The table below lists the lattice parameter a, phonon-limited resistivity at 300 K, density and density of states near the Fermi level of 13 crystals of space group Im-3m, all calculated with r2SCAN in the unnamed code.

| crystal | a (Å) | resistivity from phonons at 300 K (μΩ cm) | density (g/cm³) | DOS within 0.2 eV of the Fermi level (states/eV per atom) |
|---|---|---|---|---|
| V7Cu | 5.92 | 56 | 6.72 | 1.300 |
| V7Rh | 5.95 | 38 | 7.24 | 1.204 |
| V7Ru | 5.95 | 36 | 7.21 | 1.361 |
| Ti3Mo5 | 6.30 | 24 | 8.30 | 1.295 |
| V7Pt | 5.98 | 22 | 8.58 | 0.928 |
| Ti3W5 | 6.32 | 18 | 13.96 | 1.255 |
| W3Mo5 | 6.31 | 6 | 13.60 | 0.501 |
| V3Mo5 | 6.17 | 5 | 8.96 | 0.520 |
| V3W5 | 6.19 | 5 | 15.01 | 0.551 |
| Ta3Mo5 | 6.40 | 5 | 12.96 | 0.483 |
| TaW7 | 6.36 | 4 | 18.91 | 0.387 |
| Ta3W5 | 6.42 | 4 | 18.37 | 0.499 |
| Nb3W5 | 6.42 | 4 | 15.02 | 0.442 |

The density of states near the Fermi level spans from 0.387 states/eV per atom for TaW7 up to 1.361 states/eV per atom for V7Ru. As a rough rule in this table, the phonon-limited resistivity at 300 K is higher for crystals whose density of states near the Fermi level is higher, although not every pair follows it. One pair that goes against the trend is Ti3Mo5 and V7Rh. The density of states near the Fermi level is 1.295 states/eV per atom for Ti3Mo5 and 1.204 states/eV per atom for V7Rh, while the phonon-limited resistivity at 300 K is 24 μΩ cm and 38 μΩ cm, so the phonon-limited resistivity at 300 K of Ti3Mo5 is lower despite its higher density of states near the Fermi level. V3W5 and W3Mo5 also go against the trend: V3W5 has the higher density of states near the Fermi level (0.551 states/eV per atom against 0.501 states/eV per atom), yet its phonon-limited resistivity at 300 K is lower, at 5 μΩ cm compared with 6 μΩ cm for W3Mo5. Despite a very similar density of states near the Fermi level, 1.300 states/eV per atom and 1.295 states/eV per atom, the phonon-limited resistivity at 300 K of V7Cu (56 μΩ cm) is clearly different from that of Ti3Mo5 (24 μΩ cm).